# Crystals that contain strontium and their mean nearest-neighbour distance, density, band gap and transverse speed of sound

Below are 8 crystals that contain strontium. The columns give their mean nearest-neighbour distance, density, band gap and transverse speed of sound. These values come from PBE+D3(BJ) calculations in VASP 6.6.1.

| crystal | structure | mean nearest-neighbour distance (Å) | density (g/cm³) | band gap (eV) | transverse speed of sound (km/s) |
|---|---|---|---|---|---|
| SrCaH4 | P4/mmm | 2.390 | 2.509 | 0.23 | 3.4 |
| SrCaH4 | P4/nmm | 2.404 | 2.510 | 0.42 | 3.4 |
| SrH2 | fluorite | 2.515 | 3.038 | 0.81 | 2.9 |
| SrMg3O4 | Pm-3m | 2.283 | 3.916 | 2.06 | 4.8 |
| SrMgO2 | P4/mmm | 2.400 | 4.279 | 1.84 | 4.1 |
| Sr3MgO4 | Pm-3m | 2.503 | 4.648 | 2.02 | 3.7 |
| SrO | rock salt | 2.580 | 5.012 | 3.27 | 3.4 |
| SrHgPBr | Pmm2 | 2.768 | 5.656 | 0.45 | 1.5 |

The transverse speed of sound ranges from 1.5 km/s to 4.8 km/s. The low end is SrHgPBr. The high end is SrMg3O4. Crystals with a larger mean nearest-neighbour distance mostly have a lower transverse speed of sound. This is a tendency, not a strict rule. Compare Sr3MgO4 with SrCaH4 (P4/mmm). The mean nearest-neighbour distance is larger for Sr3MgO4, at 2.503 Å against 2.390 Å. The transverse speed of sound of Sr3MgO4, 3.7 km/s, is nevertheless higher than that of SrCaH4 (P4/mmm), 3.4 km/s.

The band gaps here come from PBE+D3(BJ). Such band gaps are usually smaller than measured ones.